Results for films that contain indium: work function and density of states near the Fermi level

Listed below are the calculated work function and density of states near the Fermi level of 10 films that contain indium. All values come from PBE calculations carried out in VASP 6.6.1.

```
crystal         crystal structure                    film  work function (eV)  DOS within 0.2 eV of the Fermi level (states/eV per atom)
InAu3(100)                   Pmmn                   9.6 Å                 4.8                                                       0.44
InTe(110)               rock salt                  15.6 Å                 4.3                                                       0.53
Li2InAgO2(110)                  –  9 Å, Ag at the surface                 4.3                                                       0.20
In2Pt(111)           antifluorite                   7.5 Å                 4.0                                                       0.59
InAg(11-20)                  P3m1                   8.2 Å                 3.9                                                       0.28
SrGa2In2(010)                Imm2                   7.3 Å                 3.8                                                       0.58
InTl(11-20)                  R-3m                  10.4 Å                 3.6                                                       0.64
NaIn2(10-11)               P6/mmm                   5.5 Å                 3.3                                                       0.72
NaIn(001)                   Fd-3m                   7.4 Å                 3.1                                                       0.65
Ba2InBi(010)                 Amm2                  10.6 Å                 2.9                                                       1.02
```

The highest density of states near the Fermi level in the table belongs to Ba2InBi(010), at 1.02 states/eV per atom, and the lowest to Li2InAgO2(110), at 0.20 states/eV per atom. On the whole, a higher density of states near the Fermi level goes together with a smaller work function in this table. An exception is found in InTe(110) and InAg(11-20): although the density of states near the Fermi level of InTe(110) is higher (0.53 states/eV per atom against 0.28 states/eV per atom), its work function is larger than that of InAg(11-20) (4.3 eV against 3.9 eV).